**Maximum gap near the Fermi level and maximum atomic spin moment in point defects in crystals that contain silicon**

For 12 point defects in crystals that contain silicon, the table gives the maximum gap near the Fermi level and maximum atomic spin moment as calculated with LDA in CP2K 2026.2. All structures here are relaxed beforehand with PBE.

| crystal | crystal structure | defect | max. gap near the Fermi level (eV) | max. spin moment of an atom (μB) |
|---|---|---|---|---|
| SiO2 | P4_12_12 | Ga-doped, cell of 24 atoms | 5.50 | 0.16 |
| Si3Ge3N8 | R3 | N vacancy (next to 3 Ge), cell of 27 atoms | 1.64 | 0.20 |
| Mg4SiGeO8 | Ima2 | Ag-doped, cell of 28 atoms | 1.49 | 0.40 |
| Si2Ge3SnN8 | Pm | Cu interstitial, cell of 29 atoms | 1.16 | 0.40 |
| Mg2SiGeO6 | R3 | Ge vacancy, cell of 39 atoms | 3.38 | 0.59 |
| Si5GeN8 | Pm | 12.5% O | 1.54 | 0.59 |
| TiSi2SnO8 | Immm | B-doped, cell of 36 atoms | 1.33 | 0.71 |
| Si2GeN4 | I-42d | Si vacancy, cell of 27 atoms | 2.43 | 0.71 |
| SiGe5N8 | I-4 | Ge vacancy (site 1 of 2), cell of 27 atoms | 1.32 | 0.74 |
| Ge2SiN4 | Cc | Si vacancy, cell of 27 atoms | 1.47 | 0.75 |
| SiGe3O8 | P2/m | 3.12% N | 1.04 | 0.82 |
| Cr2SiGeSe6 | – | In-doped, sheet, cell of 40 atoms | 0.48 | 3.35 |

The maximum gap near the Fermi level and the maximum atomic spin moment mostly move in opposite directions in this table. The tendency fails for the Si vacancy in Si2GeN4 against the Cu interstitial in Si2Ge3SnN8: the maximum gap near the Fermi level of the Si vacancy in Si2GeN4 is larger (2.43 eV versus 1.16 eV), and still its maximum atomic spin moment is larger (0.71 μB versus 0.40 μB). We find a further counterexample in the Ge vacancy in Mg2SiGeO6 and the N vacancy in Si3Ge3N8. The maximum gap near the Fermi level of the Ge vacancy in Mg2SiGeO6 is larger (3.38 eV compared with 1.64 eV), but the maximum atomic spin moment of the Ge vacancy in Mg2SiGeO6 is larger than that of the N vacancy in Si3Ge3N8, at 0.59 μB against 0.20 μB. In-doped Cr2SiGeSe6 has the largest maximum atomic spin moment in the table, 3.35 μB, and Ga-doped SiO2 has the smallest maximum atomic spin moment, 0.16 μB.